**Maximum shift of a host atom and defect formation energy of point defects in crystals that contain zinc, a worked exercise**

Consider the following 12 point defects in crystals that contain zinc. Their maximum shift of a host atom and defect formation energy were calculated using UPET at the PET-OMat-S level, and the results are given in the table.

```json
[
  {"crystal": "MgZn5O6", "crystal structure": "Cm", "defect": "Zn interstitial, cell of 25 atoms", "max. shift of a host atom (Å)": 0.566, "defect formation energy (eV)": 3.8},
  {"crystal": "Ta4Zn5", "crystal structure": "I4/mmm", "defect": "Zn vacancy (14-fold site), cell of 26 atoms", "max. shift of a host atom (Å)": 0.111, "defect formation energy (eV)": 1.5},
  {"crystal": "ZnCd3Se3S", "crystal structure": "R3m", "defect": "Se vacancy, cell of 31 atoms", "max. shift of a host atom (Å)": 0.651, "defect formation energy (eV)": 2.5},
  {"crystal": "ZnGeAsP", "crystal structure": "R3m", "defect": "Zn interstitial, cell of 29 atoms", "max. shift of a host atom (Å)": 0.159, "defect formation energy (eV)": 0.4},
  {"crystal": "CaZnO2", "crystal structure": "P3m1", "defect": "Zn interstitial, cell of 37 atoms", "max. shift of a host atom (Å)": 2.086, "defect formation energy (eV)": 0.9},
  {"crystal": "ZrZn2", "crystal structure": "cubic Laves", "defect": "H interstitial, cell of 25 atoms", "max. shift of a host atom (Å)": 0.105, "defect formation energy (eV)": -0.1},
  {"crystal": "ZnTe", "crystal structure": "zinc blende", "defect": "Zn vacancy, cell of 31 atoms", "max. shift of a host atom (Å)": 0.160, "defect formation energy (eV)": 2.2},
  {"crystal": "Mg3Zn4O7", "crystal structure": "R3m", "defect": "Mg-on-Zn antisite (site 4 of 4), cell of 42 atoms", "max. shift of a host atom (Å)": 0.022, "defect formation energy (eV)": -2.4},
  {"crystal": "Mg3ZnIn2", "crystal structure": "P-62m", "defect": "B interstitial, cell of 37 atoms", "max. shift of a host atom (Å)": 0.245, "defect formation energy (eV)": 1.7},
  {"crystal": "Zn2CdS3", "crystal structure": "P3m1", "defect": "S vacancy (next to 3 Cd and 1 Zn), cell of 23 atoms", "max. shift of a host atom (Å)": 0.462, "defect formation energy (eV)": 2.1},
  {"crystal": "Mg2ZnCdTe4", "crystal structure": "P3m1", "defect": "Li interstitial, cell of 33 atoms", "max. shift of a host atom (Å)": 0.092, "defect formation energy (eV)": -0.3},
  {"crystal": "Na2MnZnSb2", "crystal structure": "P-4m2", "defect": "Zn vacancy, cell of 23 atoms", "max. shift of a host atom (Å)": 0.143, "defect formation energy (eV)": 0.7}
]
```

The largest maximum shift of a host atom in the table belongs to the Zn interstitial in CaZnO2, at 2.086 Å, and the smallest to the Mg-on-Zn antisite in Mg3Zn4O7, at 0.022 Å. The defect formation energy and the maximum shift of a host atom broadly rise together: the crystals with a higher defect formation energy are, for the most part, those with a larger maximum shift of a host atom. Compare the Zn vacancy in ZnTe with the Zn interstitial in CaZnO2. The defect formation energy of the Zn vacancy in ZnTe is higher (2.2 eV against 0.9 eV), while its maximum shift of a host atom is smaller (0.160 Å against 2.086 Å). Likewise, the Zn vacancy in Ta4Zn5 has a higher defect formation energy than the Zn interstitial in ZnGeAsP (1.5 eV and 0.4 eV respectively), while its maximum shift of a host atom is smaller (0.111 Å and 0.159 Å). If we group together the 3 crystals that contain oxygen, their maximum shifts of a host atom average 0.891 Å. The other crystals average 0.236 Å. We treat the defects as neutral and quote their energies for exchange of atoms with the pure elements.